Energy above the bulk, layer spacing and mean nearest-neighbour distance of sheets that contain tin

Calculations with PBE+D3(BJ) in VASP gave the energy above the bulk, layer spacing and mean nearest-neighbour distance of 18 sheets that contain tin, which are listed in the table.

```
crystal      energy above the bulk (J/m²)  layer spacing (Å)  mean nearest-neighbour distance (Å)
BeSnS2                               0.45             4.6042                               2.2113
PtSnSeS3                             0.45             5.4064                               2.4456
Hf2TiSnS8                            0.41             5.7623                               2.4912
TaSnSe2S2                            0.43             5.8424                               2.5514
Zr2Sn2Se3S5                          0.40             5.9113                               2.5628
CdSnS3                               0.48             8.5480                               2.5655
ZrSn2S6                              0.35             5.8364                               2.5666
Hf2Sn2Se3S5                          0.39             5.9365                               2.5811
Sn5Se3S7                             0.36             5.9012                               2.6074
ZrSnSe3S                             0.38             6.0823                               2.6213
Sn4Se5S3                             0.37             5.9673                               2.6483
Sn3TeSe3S2                           0.35             6.0729                               2.6757
Sn2TeSe2S                            0.36             6.4053                               2.7096
HfSnTeSe3                            0.39             6.3207                               2.7179
HgSnSe3                              0.41             9.2959                               2.7219
SnSb2Te2Se2                          0.52            13.3482                               2.9301
GeSnSb4Te8                           0.52            13.8014                               2.9749
SnPb3I8                              0.20             7.0686                               3.2213
```

Knowing the energy above the bulk of a crystal here gave no clear indication of its mean nearest-neighbour distance.